**A table of minimum direct gap, effective electron mass and effective hole mass for sheets that contain indium**

The table below lists the minimum direct gap, effective electron mass and effective hole mass of 8 sheets that contain indium, all calculated with rVV10 in the unnamed code.

```
crystal	form	minimum direct gap (eV)	electron mass (mₑ)	hole mass (mₑ)
In2SiS3	2 layers	1.9	0.88	1.2
HfIn2Se3	single layer	0.6	0.49	0.4
ScInTe3	single layer	0.6	0.28	0.2
InS	single layer	1.6	0.23	3.8
In2SeS	single layer	1.5	0.20	3.6
GaInS2	3 layers	0.9	0.20	2.6
InSbS	4 layers	1.1	0.18	3.5
InGeTe3	single layer	0.7	0.10	0.2
```

On average, the minimum direct gap is 1.4 eV for the 5 crystals that contain sulfur, and 0.6 eV for the others. Crystals with a larger effective hole mass tend to have a larger minimum direct gap as well, though there are exceptions. Exceptions exist. For In2SeS, the effective hole mass is 3.6 mₑ and the minimum direct gap 1.5 eV, for In2SiS3 they are 1.2 mₑ and 1.9 eV, so the effective hole mass of In2SeS is larger while its minimum direct gap is smaller.